We calculated the substitution energy and density of states near the Fermi level of 9 boron-doped crystals with r2SCAN. The runs were done in VASP 6.6.1. The table shows the results.

\begin{tabular}{lrrrr}
\hline
crystal & crystal structure & defect & substitution energy (eV) & DOS within 0.4 eV of the Fermi level (states/eV per atom) \\
\hline
KNb4O5F & P4/mmm & B-doped, cell of 33 atoms & 7.7 & 0.3 \\
Zr3O & R-3c & B-doped, cell of 32 atoms & 5.6 & 0.6 \\
Ta2CN & Cmc2\_1 & B-doped, cell of 32 atoms & 3.7 & 0.6 \\
ZrTi2CN2 & I4mm & B-doped, cell of 30 atoms & 3.5 & 0.3 \\
TaN & WC type & B-doped, cell of 36 atoms & 3.3 & 0.3 \\
Zr3TiC4 & Pm-3m & B-doped, cell of 32 atoms & 1.6 & 0.2 \\
NbSi3C4 & P3m1 & B-doped, cell of 32 atoms & 0.9 & 0.3 \\
TiNbC2 & R-3m & B-doped, cell of 28 atoms & 0.6 & 0.3 \\
Si7C & C2/m & B-doped, cell of 32 atoms & -0.7 & 0.1 \\
\hline
\end{tabular}

The largest value of the substitution energy is 7.7 eV, for B-doped KNb4O5F. The smallest is -0.7 eV, for B-doped Si7C. The substitution energy and the density of states near the Fermi level tend to rise together. A higher substitution energy mostly goes with a higher density of states near the Fermi level. Compare B-doped KNb4O5F and B-doped Ta2CN. B-doped KNb4O5F has a higher substitution energy, 7.7 eV against 3.7 eV. Yet its density of states near the Fermi level is lower, 0.3 states/eV per atom against 0.6 states/eV per atom. Mean substitution energy of the 6 crystals that contain carbon: 1.6 eV. Mean substitution energy of the others: 5.5 eV. The defects carry no charge. Their energies refer to the pure elements as the source and sink of atoms.